Calculated values of formation energy and mean nearest-neighbour distance for 12 crystals that contain caesium are collected in the table. The calculations used PET-MAD-S 1.6+D3(BJ) in UPET.

| crystal | formation energy (eV/atom) | mean nearest-neighbour distance (Å) |
|---|---|---|
| CsK2Sb (Heusler) | -0.616 | 3.679 |
| Cs5Ca2As3 (I4/mmm) | -0.736 | 3.454 |
| Cs2AgSbI6 (Fm-3m) | -1.180 | 3.203 |
| CsGeBr2Cl (Cm) | -1.479 | 2.749 |
| CsKAgSbCl6 (F-43m) | -1.520 | 2.861 |
| Cs2Pb2Br5Cl (I4/mmm) | -1.679 | 3.146 |
| CsCdBr3 (P6_3/mmc) | -1.680 | 2.986 |
| Cs2SnCl6 (Fm-3m) | -1.874 | 2.720 |
| Cs2Ca2Br3Cl3 (Pmm2) | -2.564 | 2.950 |
| Cs7KF8 (Fm-3m) | -2.920 | 2.908 |
| Cs2SnF6 (Fm-3m) | -3.040 | 2.254 |
| CsMgF3 (cubic perovskite) | -3.518 | 2.261 |

With 3.679 Å, CsK2Sb has the largest mean nearest-neighbour distance in the table, while Cs2SnF6 has the smallest, 2.254 Å. A tendency is clear: where the mean nearest-neighbour distance is larger, the formation energy is mostly higher too. CsCdBr3 runs against this: its mean nearest-neighbour distance is larger than that of CsGeBr2Cl (2.986 Å against 2.749 Å), yet its formation energy, -1.680 eV/atom, is lower than the -1.479 eV/atom of CsGeBr2Cl.